## Minimum direct gap, volume per atom, density and formation energy for a set of crystals of space group P-42m

Below are minimum direct gap, volume per atom, density and formation energy for 10 crystals of space group P-42m. These are calculated values, obtained with LDA in CP2K 2026.2.

```
crystal     minimum direct gap (eV)  volume per atom (Å³)  density (g/cm³)  formation energy (eV/atom)
ScAl2GaN4                     3.520                 11.33              4.1                      -1.508
AlGaB2N4                      3.368                  8.03              4.5                      -1.135
CaZn6CdS8                     1.854                 20.55              4.0                      -0.995
Ga5CuSe8                      0.483                 22.71              5.5                      -0.541
Cd4Te2SeS                     0.351                 29.56              5.7                      -0.458
ZnAl2Te4                      1.425                 29.14              5.1                      -0.455
AlGa2InP4                     1.354                 21.00              4.0                      -0.411
AlGaB2P4                      0.626                 15.27              3.3                      -0.263
Al4Bi2SbAs                    0.594                 27.88              5.4                      -0.138
AlGaB2As4                     0.662                 17.47              5.0                      -0.025
```

Cd4Te2SeS and AlGaB2P4 mark the two ends of the density range. The value is 5.7 g/cm³ for Cd4Te2SeS and 3.3 g/cm³ for AlGaB2P4. A higher density tends to go with a larger volume per atom. This is a tendency, not a strict rule. The tendency does not hold for AlGaB2N4 and CaZn6CdS8. Here AlGaB2N4 has the higher density, 4.5 g/cm³ against 4.0 g/cm³, but a smaller volume per atom, 8.03 Å³ against 20.55 Å³. The relation used here is simple. Density is the mean atomic mass in u divided by the volume per atom in Å³, times 1.6605 for g/cm³. Consider AlGaB2N4 4.5 g/cm³, AlGaB2P4 3.3 g/cm³, AlGaB2As4 5.0 g/cm³. Only one element differs, moving down a group, but the density goes up and down.